**Maximum shift of a host atom, outward shift of the neighbours and maximum gap near the Fermi level for a set of point defects in crystals that contain phosphorus**

The table below lists the maximum shift of a host atom, outward shift of the neighbours and maximum gap near the Fermi level of 10 point defects in crystals that contain phosphorus, as calculated with PBE in VASP 6.6.1.

| crystal | crystal structure | defect | max. shift of a host atom (Å) | mean outward shift of neighbours (Å) | max. gap near the Fermi level (eV) |
|---|---|---|---|---|---|
| Al2PN | Cm | P vacancy, −2.25% biaxial strain in the (10-10) plane, cell of 31 atoms | 0.4 | -0.23 | 0.22 |
| Al3PN2 | Imm2 | P vacancy, cell of 29 atoms | 0.4 | -0.13 | 0.37 |
| AlGa3P4 | P3m1 | P vacancy (site 2 of 4), cell of 31 atoms | 0.3 | -0.09 | 0.41 |
| GaP | R-3m | P-on-Ga antisite, cell of 28 atoms | 0.1 | 0.05 | 0.42 |
| GaAlP2 | P3m1 | P-on-Al antisite, cell of 36 atoms | 0.1 | 0.02 | 0.42 |
| In3AsP2 | Imm2 | As vacancy, cell of 29 atoms | 0.5 | -0.23 | 0.60 |
| BaCd2P2 | P-3m1 | Cd vacancy, cell of 29 atoms | 0.2 | 0.07 | 0.64 |
| AlGa3In2P6 | Cm | In vacancy (site 1 of 2), cell of 23 atoms | 0.2 | -0.09 | 0.80 |
| Ga6AsP5 | Pmm2 | As-on-P antisite (site 2 of 3), cell of 24 atoms | 0.1 | 0.06 | 1.23 |
| Ga3PO7 | R3m | Ga vacancy, cell of 32 atoms | 0.2 | 0.06 | 2.78 |

A tendency can be seen in the table: where the outward shift of the neighbours is larger, the maximum gap near the Fermi level is usually larger too. The trend does not hold for the P vacancy in AlGa3P4 and the As vacancy in In3AsP2: although the P vacancy in AlGa3P4 has the larger outward shift of the neighbours of the two (-0.09 Å against -0.23 Å), its maximum gap near the Fermi level of 0.41 eV is smaller than the 0.60 eV of the As vacancy in In3AsP2. The table may be divided into the 5 crystals that contain aluminium and the others. The mean maximum gap near the Fermi level is 0.44 eV in the first group and 1.13 eV in the second.